### Young's modulus and density computed for crystals that contain cadmium

The table lists the Young's modulus and density of 8 crystals that contain cadmium, calculated with WC in SIESTA.

| crystal | structure | Young's modulus (GPa) | density (g/cm³) |
|---|---|---|---|
| HgCdSe2 | P-4m2 | 33.0 | 6.7 |
| Cd3HgSe4 | P-43m | 35.1 | 6.2 |
| ZnCd3Te4 | P-43m | 36.4 | 5.8 |
| CdSnSb2 | I-42d | 46.3 | 5.7 |
| ZnCd3Se4 | P-43m | 48.0 | 5.5 |
| ZnCd3O4 | P-43m | 50.5 | 6.5 |
| ZnCd3S4 | P-43m | 56.0 | 4.7 |
| MgZnCd2O4 | P-4m2 | 61.9 | 5.6 |

Compared pair by pair, the crystal whose Young's modulus is higher usually has the lower density. The tendency does not hold for ZnCd3O4 and ZnCd3Te4. Although ZnCd3O4 has a higher Young's modulus (50.5 GPa against 36.4 GPa), its density of 6.5 g/cm³ is higher than the 5.8 g/cm³ of ZnCd3Te4.